Effective electron mass and band gap of crystals that contain fluorine

For 18 crystals that contain fluorine I calculated the effective electron mass and band gap with LDA, using FLEUR MaX-R8.1. The results are in the table below. Before these calculations, the structures had been relaxed with PBEsol. I took the mean atomic mass straight from the formula, not from the calculations. These calculations say nothing about whether every crystal listed here can actually be made, and some are known only on paper.

| crystal | structure | mean atomic mass (u) | electron mass (mₑ) | band gap (eV) |
|---|---|---|---|---|
| CaZnAsF | P4/nmm | 49.84 | 0.23 | 1.014 |
| BaCdAsF | P4/nmm | 85.92 | 0.24 | 0.835 |
| Cs3RbF4 | Im-3m | 70.02 | 0.40 | 5.936 |
| K4Cl3F | Pm-3m | 35.22 | 0.46 | 4.731 |
| Cs2MgZnF6 | Fm-3m | 46.95 | 0.47 | 5.266 |
| BaBrF | P4/nmm | 78.74 | 0.51 | 4.573 |
| K4ClF3 | Pm-3m | 31.10 | 0.51 | 5.257 |
| Cs2AlAgF6 | Fm-3m | 51.47 | 0.52 | 3.228 |
| BaCdF4 | R-3m | 54.29 | 0.52 | 3.685 |
| RbKAlAgF6 | F-43m | 37.34 | 0.52 | 2.836 |
| Li2ClF | P4/mmm | 17.08 | 0.53 | 6.151 |
| BaSrF4 | P4/mmm | 50.16 | 0.53 | 6.254 |
| SrClF | P4/nmm | 47.36 | 0.54 | 5.584 |
| CaF2 | fluorite | 26.02 | 0.54 | 7.041 |
| K2HgF4 | I4/mmm | 50.68 | 0.66 | 1.720 |
| NaLi2F3 | P2/m | 15.64 | 0.73 | 7.361 |
| Ti2Ag5F13 | C2/m | 44.10 | 0.81 | 1.661 |
| PbF2 | Pnma | 81.73 | 0.88 | 4.151 |

Knowing the band gap of a crystal here tells you little about its effective electron mass. Of all entries, PbF2 has the largest effective electron mass, at 0.88 mₑ, and CaZnAsF has the smallest, at 0.23 mₑ.